For this screening we calculated the density and mean nearest-neighbour distance of 10 crystals that contain rhenium using r2SCAN+D3(BJ) as implemented in VASP, and the results are collected in the table. The column with the mean atomic mass needs no calculation, since it follows from the chemical formula.

| crystal | structure | density (g/cm³) | mean nearest-neighbour distance (Å) | mean atomic mass (u) |
|---|---|---|---|---|
| ReWMo2P4I4 | Pm | 7.4 | 2.5015 | 99.45 |
| Ta3ReS8 | P-6m2 | 7.1 | 2.4441 | 82.13 |
| NbReWSnS8 | Pmm2 | 6.0 | 2.4428 | 69.85 |
| ReMoSe2S2 | P3m1 | 7.4 | 2.4359 | 84.04 |
| ReMo3Se4S4 | Pm | 6.6 | 2.4300 | 76.52 |
| ReMoSeS3 | Pm | 6.9 | 2.4013 | 76.22 |
| ReMoS4 | R3m | 6.3 | 2.3938 | 68.40 |
| ReMo3S8 | Imm2 | 5.7 | 2.3902 | 60.88 |
| ReMoS4 | Pmmn | 6.4 | 2.3815 | 68.40 |
| ReMoS4 | Pm | 6.4 | 2.3807 | 68.40 |

The mean nearest-neighbour distance spans from 2.3807 Å for ReMoS4 (Pm) up to 2.5015 Å for ReWMo2P4I4. There is a general tendency for a larger mean nearest-neighbour distance to come with a higher mean atomic mass, with some exceptions. Not every crystal fits, though. ReMo3Se4S4 has a mean atomic mass of 76.52 u against 69.85 u for NbReWSnS8, but its mean nearest-neighbour distance, at 2.4300 Å, is smaller than the 2.4428 Å of NbReWSnS8. We also see an exception in ReMoS4 (Pm) compared with ReMo3S8. At 68.40 u, ReMoS4 (Pm) has a higher mean atomic mass than ReMo3S8 (60.88 u), but a smaller mean nearest-neighbour distance (2.3807 Å against 2.3902 Å).